Crystals of space group I4mm that contain nitrogen: formation energy, lattice parameter a and density

For 13 crystals of space group I4mm that contain nitrogen, the formation energy, lattice parameter a and density were calculated with r2SCAN, using VASP 6.6.1, and are listed in the table.

```
crystal     formation energy (eV/atom)  a (Å)  density (g/cm³)
Nb3MoCN2                       −0.7718  4.397              8.3
Sc4In2BN7                      −0.9768  3.251              5.4
ZrTi3NbN5                      −1.7794  3.086              6.4
ZrHfMoN3                       −1.4543  3.159             10.0
HfTiN2O                        −2.3527  3.881              5.7
Nb3RuCN2                       −0.5806  4.385              8.5
ZrHfNbN3                       −1.7354  3.179              9.8
Sc4GaIn2N7                     −1.2315  3.208              5.9
ZrAlMoN3                       −1.1558  3.061              6.9
HfGeN2O                        −1.3515  3.816              6.5
Nb2VCN2                        −1.0277  3.118              7.3
ScGaInN3                       −0.7138  3.200              6.6
Nb2AlCN2                       −0.9980  3.057              6.8
```

The lattice parameter a ranges from 3.057 Å for Nb2AlCN2 to 4.397 Å for Nb3MoCN2. No clear trend links the formation energy to the lattice parameter a in the data shown. Taking only the 4 crystals that contain zirconium, the lattice parameter a averages 3.121 Å. The remaining crystals average 3.590 Å.